Table of maximum shift of a host atom, outward shift of the neighbours and defect formation energy for point defects in crystals that contain arsenic

Listed below are 10 point defects in crystals that contain arsenic with their maximum shift of a host atom, outward shift of the neighbours and defect formation energy. All values were computed with PBEsol using VASP.

<table>
<tr><th>crystal</th><th>crystal structure</th><th>defect</th><th>max. shift of a host atom (Å)</th><th>mean outward shift of neighbours (Å)</th><th>defect formation energy (eV)</th></tr>
<tr><td>GaInSbAs</td><td>Pmm2</td><td>Sb-on-As antisite, cell of 32 atoms</td><td>0.14</td><td>0.14</td><td>0.2</td></tr>
<tr><td>Ca2Y2As2C</td><td>P-6m2</td><td>Ca-on-Y antisite (3-fold site), cell of 28 atoms</td><td>0.10</td><td>0.10</td><td>1.1</td></tr>
<tr><td>ScAlAsP</td><td>Pmn2_1</td><td>As-on-Al antisite, cell of 32 atoms</td><td>0.17</td><td>0.05</td><td>1.3</td></tr>
<tr><td>AlGaSbAs</td><td>R3m</td><td>Ga-on-As antisite, cell of 28 atoms</td><td>0.10</td><td>-0.02</td><td>1.7</td></tr>
<tr><td>In2SbAs</td><td>R3m</td><td>As-on-In antisite (next to 1 As and 3 Sb), cell of 28 atoms</td><td>0.08</td><td>-0.04</td><td>1.1</td></tr>
<tr><td>Al5As3P2</td><td>Imm2</td><td>P-on-As antisite (site 1 of 2), cell of 30 atoms</td><td>0.06</td><td>-0.06</td><td>-0.3</td></tr>
<tr><td>Al2Ga2AsN3</td><td>Pm</td><td>N vacancy (site 1 of 3), cell of 31 atoms</td><td>1.35</td><td>-0.10</td><td>2.8</td></tr>
<tr><td>Al6GaAs6P</td><td>Cm</td><td>Al vacancy (site 6 of 6), cell of 27 atoms</td><td>0.28</td><td>-0.19</td><td>4.1</td></tr>
<tr><td>Al3In4As2P5</td><td>R3m</td><td>As vacancy (next to 3 Al and 1 In), cell of 41 atoms</td><td>0.72</td><td>-0.28</td><td>3.6</td></tr>
<tr><td>Al2SbAs</td><td>P-4m2</td><td>Al vacancy, cell of 31 atoms</td><td>0.52</td><td>-0.31</td><td>2.8</td></tr>
</table>

A higher defect formation energy mostly goes with a smaller outward shift of the neighbours in these crystals. An exception is the As-on-Al antisite in ScAlAsP: its defect formation energy is higher than that of the P-on-As antisite in Al5As3P2 (1.3 eV against -0.3 eV), yet its outward shift of the neighbours is larger (0.05 Å against -0.06 Å). The outward shift of the neighbours ranges from -0.31 Å for the Al vacancy in Al2SbAs to 0.14 Å for the Sb-on-As antisite in GaInSbAs. Defects: neutral. Reference for exchanged atoms: the pure elements.